# Maximum zone-centre phonon frequency without LO shift and minimum optical phonon frequency for a set of crystals of space group I-4m2

For 13 crystals of space group I-4m2, the table gives the maximum zone-centre phonon frequency without LO shift and minimum optical phonon frequency as calculated with SevenNet-l3i5 in SevenNet 0.13.0.

| crystal | max. phonon at Γ, no LO shift (cm⁻¹) | min. optical phonon at Γ (cm⁻¹) |
|---|---|---|
| Ti4PC | 629.4 | 113.4 |
| ZrHf2NbN4 | 498.6 | 104.1 |
| GdNiRuSi2 | 369.6 | 101.6 |
| LaNbSi2O8 | 1003.8 | 85.0 |
| Al3SbAs2 | 354.4 | 77.6 |
| B7SbN6 | 1115.7 | 56.8 |
| AlCuAu2 | 172.7 | 53.1 |
| MgGaIn2 | 151.0 | 44.9 |
| Al2InSb3 | 276.7 | 42.7 |
| Ti4AsC | 629.6 | -41.1 |
| HfTaNiSi2 | 504.3 | -68.0 |
| GeBi2Te4 | 106.8 | -80.7 |
| ZrTiO4 | 637.2 | -163.1 |

The highest minimum optical phonon frequency belongs to Ti4PC (113.4 cm⁻¹), the lowest minimum optical phonon frequency to ZrTiO4 (-163.1 cm⁻¹). For these crystals, the maximum zone-centre phonon frequency without LO shift gives no clear indication of the minimum optical phonon frequency. For Ti4AsC, the maximum zone-centre phonon frequency without LO shift is 629.6 cm⁻¹ and the minimum optical phonon frequency is -41.1 cm⁻¹. For ZrTiO4, these are 637.2 cm⁻¹ and -163.1 cm⁻¹. The maximum zone-centre phonon frequency without LO shift is nearly the same, the minimum optical phonon frequency clearly is not. Negative values in the phonon table are to be read as imaginary frequencies. They indicate that this form of the structure is not stable.